We calculated the mean nearest-neighbour distance and minimum optical phonon frequency for 18 crystals of 5 elements, using MACE-MPA-0 in MACE, and collected the results in the table that follows.

```
crystal	mean nearest-neighbour distance (Å)	min. optical phonon at Γ (cm⁻¹)
LuYScAlO6 (R3)	2.03	148
KSrNbPO6 (F-43m)	1.99	144
KBaNbSnO6 (F-43m)	2.21	111
Mg2Cd2SiGeO8 (Imm2)	1.87	81
Li3InMo2As2O14 (P-1)	1.82	62
NaCdAgSiS4 (I-4)	2.34	43
BaSrZrRuO6 (Pmmm)	2.21	32
La3Y3TaNbSe14 (P1)	2.70	31
YAl2Ga2InP6 (Cm)	2.41	-27
CsRbAgBiCl6 (F-43m)	2.96	-32
BaSrFeBiSe6 (F-43m)	2.73	-79
Sr3ZrHfRuO9 (P3m1)	2.20	-89
SrTiSnPbSe6 (F-43m)	2.76	-100
GeSnBi2Sb2S8 (P2)	2.61	-164
RbCaHfNbO6 (F-43m)	2.20	-171
KCaNbSnO6 (F-43m)	2.18	-182
CaLaAgTeO6 (F-43m)	2.16	-257
LiAsP3HO10 (C2)	1.53	-536
```

Knowing the minimum optical phonon frequency of a crystal here doesn't tell you much about its mean nearest-neighbour distance, since the two aren't related in any obvious way. Of all the crystals here, the minimum optical phonon frequency is highest for LuYScAlO6 (148 cm⁻¹) and lowest for LiAsP3HO10 (-536 cm⁻¹). Of the crystals here, 3 contain calcium. Their mean minimum optical phonon frequency is -203 cm⁻¹, against -25 cm⁻¹ for the others. One thing to watch in this table is how imaginary frequencies are written. They show up as negative numbers, and any negative entry tells us the structure isn't stable in this form.